Calculations with PBE in GPAW give the lattice parameter c, lattice parameter b, volume per atom and density shown here. The set holds 15 crystals of space group Cmmm that contain selenium.

```
crystal    c (Å)  b (Å)  volume per atom (Å³)  density (g/cm³)
SnPb3Se4  4.3602  12.33                  29.3             7.47
TaFeSe4   3.5674   8.65                  21.4             7.13
TaCrSe4   3.6214   8.77                  22.6             6.72
TaVSe4    3.5728   8.86                  22.9             6.63
TaGaSe4   3.6820   9.35                  24.7             6.36
NbSeO     3.2410   9.18                  16.8             6.20
HfSnSe4   3.9803   9.21                  27.5             6.17
GePbSe4   4.1242   9.18                  28.3             5.83
Ge3SnSe4  4.0639  11.51                  23.9             5.68
GeSnSe4   3.9286   9.05                  26.6             5.27
Zn2SeO    3.6534   9.61                  18.0             5.19
SiSnSe4   3.8263   8.97                  25.2             5.07
Mg3ZnSe4  3.8629  11.00                  20.5             4.59
Sr3CaSe4  4.3983  12.44                  30.1             4.27
MgZnSe2   4.1673  10.21                  26.5             3.88
```

There is a tendency here. Crystals with a larger lattice parameter c mostly show a larger volume per atom too. Not every crystal fits. Mg3ZnSe4 has a larger lattice parameter c than TaVSe4 (3.8629 Å against 3.5728 Å), but a smaller volume per atom (20.5 Å³ against 22.9 Å³). Split the table in two. The 4 crystals that contain tantalum average 3.6109 Å in lattice parameter c, the others 3.9642 Å.